For 10 crystals that contain nickel, the maximum zone-centre phonon frequency without LO shift, elastic constant C12 and elastic constant C11 were calculated with PBEsol in the unnamed code and collected in the table below.

| crystal | max. phonon at Γ, no LO shift (cm⁻¹) | C12 (GPa) | C11 (GPa) |
|---|---|---|---|
| NiAuSnSb (P3m1) | 215.7 | 86.7 | 157 |
| InNi2Ag (Heusler) | 215.8 | 155.0 | 150 |
| InNi2Au (P4/mmm) | 227.2 | 119.1 | 251 |
| MnNi2Ge (Heusler) | 248.6 | 186.1 | 186 |
| Ni2CuSn3 (R-3c) | 259.3 | 101.0 | 163 |
| Ni3Pd (P6_3/mmc) | 279.0 | 171.0 | 327 |
| MnNi3 (Cu3Au type) | 301.2 | 161.6 | 296 |
| Ni5SiAs (P4/mmm) | 328.6 | 139.7 | 292 |
| AlNiPt (I4mm) | 334.6 | 167.4 | 276 |
| TiNiSi (P-62m) | 439.4 | 121.4 | 306 |

- A higher maximum zone-centre phonon frequency without LO shift tended to go with a higher elastic constant C11 in this table.
- AlNiPt and Ni3Pd did not fit this. The maximum zone-centre phonon frequency without LO shift of AlNiPt was higher (334.6 cm⁻¹ against 279.0 cm⁻¹), but its elastic constant C11, 276 GPa, was lower than the 327 GPa of Ni3Pd.
- Ni2CuSn3 compared with InNi2Au is an exception too. Although the maximum zone-centre phonon frequency without LO shift of Ni2CuSn3 is higher (259.3 cm⁻¹ against 227.2 cm⁻¹), its elastic constant C11 is lower: 163 GPa against 251 GPa.
- At the two ends of the range of elastic constant C11 stood Ni3Pd with 327 GPa and InNi2Ag with 150 GPa.